**Table of basal-plane Drude plasma energy and mean nearest-neighbour distance for crystals of three elements**

The following table holds calculated values. It gives the basal-plane Drude plasma energy and mean nearest-neighbour distance for 7 crystals of three elements. The calculations used PBEsol in VASP.

| crystal | structure | basal-plane Drude plasma energy (eV) | mean nearest-neighbour distance (Å) |
|---|---|---|---|
| TiAl2Ir | I-4m2 | 3.088 | 2.73 |
| Hf2CN | P-3m1 | 3.822 | 2.27 |
| NbVC2 | R3m | 4.345 | 1.97 |
| TiAl3Ni2 | P4/mmm | 4.616 | 2.53 |
| Al2CuRh3 | P4/mmm | 5.292 | 2.54 |
| Ga4CuIr | I422 | 6.028 | 2.57 |
| Al4CuRu | I422 | 6.378 | 2.54 |

The basal-plane Drude plasma energy ranges from 3.088 eV for TiAl2Ir to 6.378 eV for Al4CuRu. No clear link between the basal-plane Drude plasma energy and the mean nearest-neighbour distance appears in this table. The mean basal-plane Drude plasma energy is 5.899 eV for the 3 crystals that contain copper. It is 3.968 eV for all other crystals.